So what's in the table: 18 crystals of space group Cm, with effective hole mass, density, effective electron mass and mean nearest-neighbour distance for each, worked out using PBEsol in VASP.

```
crystal        hole mass (mₑ)  density (g/cm³)  electron mass (mₑ)  mean nearest-neighbour distance (Å)
Mg2ZnPbTe4                0.6              5.4               0.332                               2.7324
Tl3AsSe2S                 0.3              7.7               0.280                               2.6501
Cd6TeSe5                  0.1              5.7               0.049                               2.6488
ZnCd3Te2SeS               0.2              5.6               0.063                               2.5234
AlGaIn4As3P3              0.1              4.9               0.038                               2.4750
Ga3In3AsP5                0.1              4.7               0.060                               2.4177
AlGa3As3P                 0.1              4.6               0.075                               2.4070
Y2Sc3InN6                 0.5              5.7               0.344                               2.2662
ZrHfInTlO6                1.8              5.8               0.766                               2.0288
Zn5CdO6                   0.3              5.9               0.087                               1.9873
Mg2Zn3O5                  0.8              4.5               0.238                               1.9699
Al2In3N5                  0.9              5.9               0.114                               1.9684
YGa5N6                    1.4              5.8               0.175                               1.9619
Al5Ga2InN8                0.6              4.6               0.242                               1.9125
LuGa3O6                   1.0              6.9               0.271                               1.8894
HfSiGeN4                  0.7              7.5               0.234                               1.8721
Si4GeSn2PbO16             1.6              6.2               0.306                               1.8394
YSc3B2N6                  1.5              3.2               1.272                               1.6858
```

- The range of mean nearest-neighbour distance runs from 1.6858 Å for YSc3B2N6 up to 2.7324 Å for Mg2ZnPbTe4.
- Crystals with a larger mean nearest-neighbour distance mostly have a smaller effective hole mass.
- It doesn't hold for ZrHfInTlO6 compared with HfSiGeN4. Its mean nearest-neighbour distance is larger (2.0288 Å against 1.8721 Å), yet its effective hole mass, at 1.8 mₑ, is larger than that of HfSiGeN4, at 0.7 mₑ.
- With mean nearest-neighbour distance at 1.8721 Å and 1.8394 Å, HfSiGeN4 and Si4GeSn2PbO16 are practically twins there, but not in effective hole mass, where they have 0.7 mₑ and 1.6 mₑ.